The table below lists the basal-plane Drude plasma energy, maximum atomic spin moment and volume per atom of 14 crystals of space group P-3m1, as calculated with PBE in VASP 6.6.1. As is usual for PBE, the volumes are slightly larger than measured. The densities are correspondingly slightly too low.

```
crystal   basal-plane Drude plasma energy (eV)  max. spin moment of an atom (μB)  volume per atom (Å³)
CoIr                                       7.3                               1.8                  13.0
CoCu                                       6.7                               1.6                  11.4
FeNi2Pt                                    6.7                               2.8                  12.6
FeCoNi2                                    6.3                               2.5                  11.1
Al3Co                                      5.9                               0.5                  14.4
Co3B                                       5.7                               1.7                   9.6
Ti2CrN3                                    5.6                               2.3                   9.3
AlFe2Co3                                   5.5                               2.8                  11.6
AlCo3                                      5.2                               1.7                  11.6
Al3Co2Ni                                   5.0                               0.5                  11.8
Ti2CrCN2                                   4.7                               2.4                   9.5
Co3Cu2                                     4.4                               1.7                  12.7
Ni3Ag2Au                                   4.1                               0.2                  14.3
Al2FeCo3                                   4.1                               2.7                  11.6
```

No clear relation between maximum atomic spin moment and basal-plane Drude plasma energy is apparent in this table.